Maximum shift of a host atom and gap between filled and empty levels for a set of point defects in crystals that contain sulfur

We report the maximum shift of a host atom and gap between filled and empty levels of 12 point defects in crystals that contain sulfur. The values were obtained from GFN1-xTB calculations in tblite.

| crystal | crystal structure | defect | max. shift of a host atom (Å) | gap between filled and empty levels (eV) |
|---|---|---|---|---|
| W2SeS3 | Pmn2_1 | W vacancy (next to 3 S and 3 Se), cell of 23 atoms | 0.5 | 0.000 |
| Mo2SeS3 | P3m1 | S interstitial, cell of 25 atoms | 0.7 | 0.540 |
| MoSeS | P3m1 | Mo interstitial, cell of 37 atoms | 1.6 | 0.043 |
| W2Mo2Se7S | P3m1 | S interstitial, cell of 37 atoms | 1.4 | 0.319 |
| W3MoS8 | P-6m2 | H interstitial, cell of 49 atoms | 0.1 | 0.000 |
| WS2 | – | S vacancy, sheet, cell of 35 atoms | 0.2 | 1.432 |
| TiS2 | Fd-3m | S interstitial, cell of 25 atoms | 1.1 | 0.385 |
| WMoSe2S2 | P3m1 | S vacancy (next to 3 Mo), cell of 23 atoms | 0.2 | 0.450 |
| WMoSe3S | P3m1 | Mo interstitial, cell of 25 atoms | 1.2 | 0.000 |
| ZrS2 | CdI2 type | Cu interstitial, −4.5% biaxial strain in the (0001) plane, cell of 28 atoms | 0.3 | 0.000 |
| PtS2 | – | Pt vacancy, sheet, cell of 35 atoms | 0.7 | 0.794 |
| W2Mo2Se5S3 | Pm | Cu interstitial, cell of 25 atoms | 0.3 | 0.000 |

In this table, the maximum shift of a host atom and the gap between filled and empty levels show no clear relation.